Computed minimum direct gap and electron affinity of films that contain indium

Below are 7 films that contain indium with their minimum direct gap and electron affinity. Each value was calculated in the unnamed plane-wave code with r2SCAN+D3(BJ). Before these calculations, all structures had been relaxed with PBEsol.

```
crystal             crystal structure    film  minimum direct gap (eV)  electron affinity (eV)
GaInN2(010)                        Cm   8.4 Å                     1.09                   4.556
AlGa2In3As3P3(010)                 Cm   6.1 Å                     0.74                   4.766
AlGaIn2As3P(010)                   Cm  10.3 Å                     1.48                   4.171
Ga2In3As2P3(11-20)                R3m   4.1 Å                     2.19                   3.586
AlIn4As3P2(100)                 I-4m2   8.4 Å                     1.52                   3.888
Ga3In2As5(11-20)                  R3m   4.1 Å                     2.05                   3.578
AlIn2Sb2As(100)                  Imm2   4.4 Å                     1.56                   3.666
```

As a rule of thumb, a larger electron affinity comes with a smaller minimum direct gap in this table. Some crystals do not follow it. Compare Ga2In3As2P3(11-20) and Ga3In2As5(11-20). Ga2In3As2P3(11-20) has the larger electron affinity, 3.586 eV against 3.578 eV. But its minimum direct gap is larger, 2.19 eV against 2.05 eV. The largest electron affinity belongs to AlGa2In3As3P3(010) (4.766 eV). The smallest electron affinity belongs to Ga3In2As5(11-20) (3.578 eV).